I calculated the maximum zone-centre phonon frequency without LO shift, Poisson's ratio, transverse speed of sound and minimum optical phonon frequency of 20 crystals of space group R3 with SevenNet-l3i5 in SevenNet 0.13.0. The results are in the table.

| crystal | max. phonon at Γ, no LO shift (cm⁻¹) | Poisson's ratio | transverse speed of sound (km/s) | min. optical phonon at Γ (cm⁻¹) |
|---|---|---|---|---|
| Hf3Si3N8 | 850.8 | 0.308 | 3.047 | 81.5 |
| Zr3Si3N8 | 846.8 | 0.298 | 3.915 | 118.5 |
| LuAl3O6 | 719.7 | 0.275 | 4.108 | 158.8 |
| LuAl2GaO6 | 679.6 | 0.297 | 3.664 | 143.8 |
| TiAl3O6 | 670.9 | 0.292 | 5.166 | 233.3 |
| Sc2AlN3 | 661.2 | 0.326 | 4.188 | 146.2 |
| LuScAlBiO6 | 652.7 | 0.303 | 2.965 | 110.1 |
| Lu2AlGaO6 | 645.1 | 0.326 | 2.969 | 118.1 |
| BaHfFe2O6 | 643.9 | 0.311 | 2.642 | 108.2 |
| AlFeBi2O6 | 636.8 | 0.266 | 2.639 | 81.8 |
| GdGa3O6 | 629.8 | 0.330 | 2.924 | 124.2 |
| LuGa3O6 | 625.8 | 0.327 | 3.014 | 125.6 |
| Ti3AlO6 | 605.2 | 0.360 | 3.764 | 173.7 |
| Al2Hg3S6 | 424.7 | 0.319 | 1.708 | 23.4 |
| Os4Si3Ge | 424.2 | 0.338 | 2.082 | 85.7 |
| Co3IrSi3Ge | 401.2 | 0.336 | 2.555 | 87.6 |
| Co4SiGe3 | 365.6 | 0.348 | 2.596 | 128.3 |
| Sc2GaInS6 | 329.0 | 0.354 | 2.512 | 62.9 |
| Zn6Se5S | 265.6 | 0.331 | 2.143 | 54.0 |
| Mg2GeSnSe6 | 214.9 | 0.374 | 1.734 | 55.3 |

As a tendency, a higher transverse speed of sound goes with a higher minimum optical phonon frequency. Hf3Si3N8 and Co4SiGe3 go against this. The transverse speed of sound of Hf3Si3N8 is higher (3.047 km/s against 2.596 km/s), but its minimum optical phonon frequency is lower (81.5 cm⁻¹ against 128.3 cm⁻¹). Split the table by whether the crystals contain sulfur: the 3 that do average 2.121 km/s in transverse speed of sound, the others 3.175 km/s.